The table lists the volume per atom, density and band gap of 8 crystals that contain iodine, calculated with PBEsol in VASP 6.6.1. Unlike the other columns, the mean atomic mass is fixed by the formula alone.

```
crystal    structure  mean atomic mass (u)  volume per atom (Å³)  density (g/cm³)  band gap (eV)
NaIO4         I4_1/a                 35.65                 13.93              4.2          1.819
LiI        NiAs type                 66.92                 25.60              4.3          4.343
CsAg2ICl2     P2_1/m                 91.08                 31.64              4.8          2.195
NaI        CsCl type                 74.95                 31.65              3.9          2.264
Cs2InAgI6     P4/mmm                124.99                 40.33              5.1          0.000
Cs2AgSbI6     P4/mmm                125.69                 41.76              5.0          0.000
PbI2          rutile                153.67                 44.97              5.7          1.866
CsSrI3            Cm                120.25                 51.71              3.9          3.657
```

Mean density: 5.0 g/cm³ for the 3 crystals that contain silver, 4.4 g/cm³ for the rest. The mean atomic mass and the density tend to rise together. Where the mean atomic mass is higher, the density is mostly higher. One exception is CsSrI3 against LiI: CsSrI3 has the higher mean atomic mass (120.25 u against 66.92 u), yet its density is lower (3.9 g/cm³ against 4.3 g/cm³). The lower density of CsSrI3 compared with LiI, despite heavier atoms, follows from a larger volume per atom: 51.71 Å³ against 25.60 Å³. Density is the ratio of mean atomic mass to volume per atom.